## Calculated shear modulus, density, Poisson's ratio and transverse speed of sound for crystals of space group Cm

The following shear modulus, density, Poisson's ratio and transverse speed of sound of 9 crystals of space group Cm were calculated with UPET 0.3.1 at the PET-OMAD-S level.

```
crystal       shear modulus (GPa)  density (g/cm³)  Poisson's ratio  transverse speed of sound (km/s)
MgCd7Te5Se3                    13            5.533            0.361                              1.53
Mg2TeS                         14            3.154            0.352                              2.10
Ca2AsP5                        22            3.257            0.308                              2.63
AlGa6As5N2                     47            5.363            0.256                              2.95
TaNbN                         115           12.114            0.300                              3.08
Al2Ga3InP6                     40            3.704            0.279                              3.28
Zr2AlWN4                      106            8.542            0.309                              3.52
TaNbCN                        165           11.366            0.257                              3.82
Y2ScAl8InN12                   79            4.149            0.299                              4.37
```

A higher shear modulus generally goes with a higher density across these crystals. The tendency does not hold for Al2Ga3InP6 and MgCd7Te5Se3. With a higher shear modulus (40 GPa against 13 GPa), Al2Ga3InP6 still has a lower density (3.704 g/cm³ against 5.533 g/cm³). Among these crystals, the highest density belongs to TaNbN and the lowest density to Mg2TeS. The mean density is 8.307 g/cm³ for the 5 crystals that contain nitrogen and 3.912 g/cm³ for all others.

Calculations of this kind do not show whether all of these crystals can be made. Some of them exist only on paper.